## Maximum shift of a host atom and defect formation energy for a set of point defects in crystals that contain indium

This file holds maximum shift of a host atom and defect formation energy for 13 point defects in crystals that contain indium. The values come from PET-OMat-S calculations run in UPET 0.3.1.

```
crystal,crystal structure,defect,max. shift of a host atom (Å),defect formation energy (eV)
InGaZnO4,R3m,"Ga-on-Zn antisite, cell of 28 atoms",0.112,-0.212
Al2Ga2In3Sb7,R3m,"Ga-on-Sb antisite (site 4 of 7), cell of 42 atoms",0.290,1.509
MgGaInO4,R3m,"In-on-Ga antisite, cell of 28 atoms",0.137,1.271
ScZnInO4,R3m,"Zn interstitial, cell of 29 atoms",1.244,3.038
AlGa2InAs4,P-4m2,"As vacancy (next to 2 Ga and 2 In), cell of 63 atoms",0.560,2.095
Al5InSb6,Pm,"Al interstitial, cell of 25 atoms",0.246,1.917
GaIn3P4,P-43m,"In-on-P antisite, cell of 32 atoms",0.285,2.434
AlGaIn2As4,Pmm2,"In-on-Al antisite, cell of 32 atoms",0.152,0.479
AlGaInSb3,P3m1,"Sb vacancy (next to 1 Al and 3 In), cell of 23 atoms",0.483,1.991
In3Cu8Ag,R3m,"In vacancy (next to 1 Ag, 12 Cu and 3 In), cell of 35 atoms",0.363,1.192
In2SbAs,P3m1,"Sb interstitial, cell of 37 atoms",0.191,2.080
ScInN2,Pmc2_1,"Sc vacancy, cell of 31 atoms",0.325,9.851
Sc2InN3,P-3m1,"N vacancy (site 2 of 4), cell of 35 atoms",0.030,1.187
```

Among these crystals, the maximum shift of a host atom of the Zn interstitial in ScZnInO4 is largest, at 1.244 Å. The maximum shift of a host atom of the N vacancy in Sc2InN3 is smallest, at 0.030 Å. Crystals with a larger maximum shift of a host atom mostly have a higher defect formation energy as well. There are exceptions. The In vacancy in In3Cu8Ag is an exception. Its maximum shift of a host atom is larger than that of the Sb interstitial in In2SbAs (0.363 Å against 0.191 Å). Yet its defect formation energy is lower: 1.192 eV against 2.080 eV. The As vacancy in AlGa2InAs4 and the Sc vacancy in ScInN2 also break the trend. Maximum shift of a host atom: 0.560 Å for the As vacancy in AlGa2InAs4, 0.325 Å for the Sc vacancy in ScInN2. Defect formation energy: 2.095 eV for the As vacancy in AlGa2InAs4, 9.851 eV for the Sc vacancy in ScInN2. So the As vacancy in AlGa2InAs4 has the larger maximum shift of a host atom but the lower defect formation energy. Each defect is neutral. The reference for added or removed atoms is the pure element.